Results for crystals that contain aluminium: shear modulus and elastic constant C11

The table lists shear modulus and elastic constant C11 for 7 crystals that contain aluminium, calculated with PBEsol in Quantum ESPRESSO.

```
crystal     structure  shear modulus (GPa)  C11 (GPa)
Cs2NaAlCl6      Fm-3m                 13.6       43.2
AlIn2Sb3         P3m1                 23.1       81.1
Ti2AlRu        P4/mmm                 52.3      220.1
AlCuO2           R-3m                 83.2      302.0
Al2NiCu       Heusler                 65.6      190.1
AlIn3P4          P3m1                 34.2      119.8
AlFe3B          Pm-3m                107.5      449.1
```

The data show a tendency for elastic constant C11 to increase with shear modulus: entries with a higher shear modulus mostly have a higher elastic constant C11. The tendency does not hold for Al2NiCu compared with Ti2AlRu. With shear modulus values of 65.6 GPa and 52.3 GPa, their elastic constants C11 are 190.1 GPa and 220.1 GPa, so the elastic constant C11 of Al2NiCu is lower. AlFe3B has the highest elastic constant C11, at 449.1 GPa. Cs2NaAlCl6 has the lowest, at 43.2 GPa.